The table below gives the transverse speed of sound, bulk modulus, longitudinal speed of sound and volume per atom of 10 crystals that contain tantalum. All values were calculated with EAM in LAMMPS.

```
crystal    structure  transverse speed of sound (km/s)  bulk modulus (GPa)  longitudinal speed of sound (km/s)  volume per atom (Å³)
TaW5            Cmmm                             2.700               287.0                                4.99                16.135
TaCo3     Cu3Au type                             2.599               225.3                                5.26                12.333
Ta2W3Mo         Cmm2                             2.577               258.6                                4.91                16.455
TiTaW2          Cmm2                             2.427               204.1                                4.66                16.760
Ta3AgW4           Pm                             2.376               228.8                                4.59                16.983
TiTaFe2      Heusler                             2.342               166.5                                4.85                13.794
TaCoCu          Imma                             2.276               174.9                                4.54                13.163
Ta7Ag          Im-3m                             2.006               168.0                                4.00                18.115
Ta8CoNi3        P422                             1.827               163.8                                3.92                15.503
TaAgPt3           Cm                             1.218               173.2                                3.39                15.888
```

The highest bulk modulus in the table belongs to TaW5, at 287.0 GPa. The lowest belongs to Ta8CoNi3, at 163.8 GPa. On the whole, a higher bulk modulus goes together with a higher transverse speed of sound in this table. The tendency does not hold for TaAgPt3 and TiTaFe2. With 173.2 GPa against 166.5 GPa, TaAgPt3 has the higher bulk modulus, but with 1.218 km/s against 2.342 km/s, its transverse speed of sound is lower. Averaged over the 4 crystals that contain tungsten, the bulk modulus is 244.6 GPa. The remaining crystals give a mean of 178.6 GPa. The bulk modulus hardly differs between TaCoCu (174.9 GPa) and TaAgPt3 (173.2 GPa), while the transverse speed of sound does: 2.276 km/s for TaCoCu, 1.218 km/s for TaAgPt3.